**A table of defect formation energy, maximum shift of a host atom and outward shift of the neighbours for point defects in crystals that contain niobium**

We look at 14 point defects in crystals that contain niobium in this table. The columns hold the defect formation energy, maximum shift of a host atom and outward shift of the neighbours. Every value was calculated with UPET using PET-OMAD-S.

```
crystal	crystal structure	defect	defect formation energy (eV)	max. shift of a host atom (Å)	mean outward shift of neighbours (Å)
ZrNbN2	P-6m2	Zr-on-Nb antisite, cell of 36 atoms	-1.183	0.05	0.044
TaNb3N4	P-6m2	Ta-on-Nb antisite (site 2 of 2), cell of 32 atoms	0.069	0.01	-0.013
NbAlSiC	R3m	Si-on-Al antisite, cell of 28 atoms	0.412	0.07	-0.067
Ti3NbCN3	R3m	C vacancy, cell of 31 atoms	0.794	0.08	0.065
NbReSi4	C2/m	Re-on-Nb antisite, cell of 36 atoms	0.905	0.03	-0.004
TaNbAl6	C2/m	Nb-on-Al antisite (next to 8 Al, 3 Nb and 1 Ta), cell of 24 atoms	1.303	0.05	0.003
NbSiC2	R3m	C vacancy (next to 1 Nb and 3 Si), cell of 27 atoms	1.381	0.33	-0.071
Nb4BP2C	P-3m1	C vacancy, cell of 31 atoms	1.402	0.06	0.064
NbRu3O8	Cmmm	Ru vacancy (site 2 of 2), cell of 23 atoms	2.462	0.21	0.044
Ta2Nb3N5	P-6m2	Nb vacancy (site 2 of 2), cell of 39 atoms	2.899	0.13	0.082
Ta6Nb	R-3	Nb vacancy, cell of 34 atoms	2.961	0.08	-0.077
NbPt2Si3	Pmc2_1	Si vacancy (next to 2 Nb, 4 Pt and 2 Si), cell of 23 atoms	3.005	0.18	0.015
TaNb4N5	P-6m2	N vacancy (site 2 of 3), cell of 39 atoms	3.724	0.02	0.007
NbW4	I4/mmm	Nb vacancy, cell of 24 atoms	4.278	0.02	-0.023
```

Look at the maximum shift of a host atom and outward shift of the neighbours columns side by side. No clear trend appears in this set. Split the table in two. The 4 crystals that contain silicon have a mean maximum shift of a host atom of 0.15 Å. The others have a mean of 0.07 Å. Which crystal has the largest maximum shift of a host atom? It is the C vacancy in NbSiC2, at 0.33 Å. The smallest belongs to the Ta-on-Nb antisite in TaNb3N4, at 0.01 Å. Each defect is neutral. The energy counts atoms as taken from or given to the pure elements.